Notes on work function and density of states near the Fermi level of films that contain nickel

For 13 films that contain nickel I calculated the work function and density of states near the Fermi level with WC, using SIESTA. The results are in the table. The geometries come from an earlier relaxation with PBEsol.

| crystal | crystal structure | film | work function (eV) | DOS within 0.2 eV of the Fermi level (states/eV per atom) |
|---|---|---|---|---|
| CoNi2Cu(110) | Pmm2 | 4.0 Å | 5.1 | 1.2 |
| Y3Ga3Ni2Pt4(10-10) | – | 11 Å, Ni at the surface | 3.0 | 0.6 |
| NiCu2(010) | – | 11 Å, Cu at the surface | 4.8 | 0.8 |
| Co2NiSi6(100) | I4/mmm | 5.6 Å | 4.8 | 0.5 |
| Fe2Ni3Cu4(010) | – | 11 Å, Fe at the surface | 4.4 | 0.8 |
| Mn2Ni3Pt3(111) | – | 8 Å, Pt at the surface | 5.5 | 2.2 |
| FeNi2(110) | I4/mmm | 8.7 Å | 4.5 | 0.9 |
| TiAl3NiPt(010) | Amm2 | 3.9 Å | 4.0 | 0.8 |
| NiPt(110) | P4/mmm | 5.7 Å | 5.3 | 1.7 |
| HfNi2Si2(100) | I4/mmm | 7.4 Å | 4.5 | 0.8 |
| ZrNi4As2(001) | P4_2/mnm | 9.3 Å | 4.4 | 0.8 |
| CoNiSi4(101) | P4/mmm | 9.2 Å | 5.0 | 0.2 |
| Mg3NiO4(10-10) | – | 12 Å, Ni at the surface | 5.5 | 0.3 |

I get the highest density of states near the Fermi level for Mn2Ni3Pt3(111), at 2.2 states/eV per atom, and the lowest density of states near the Fermi level for CoNiSi4(101), at 0.2 states/eV per atom. There is no clear tendency linking work function and density of states near the Fermi level among these entries. The work function is almost equal for CoNi2Cu(110) and CoNiSi4(101), 5.1 eV against 5.0 eV, yet the density of states near the Fermi level differs clearly, 1.2 states/eV per atom against 0.2 states/eV per atom. I split the table: the 4 crystals that contain platinum average 1.3 states/eV per atom in density of states near the Fermi level, the remaining ones 0.7 states/eV per atom.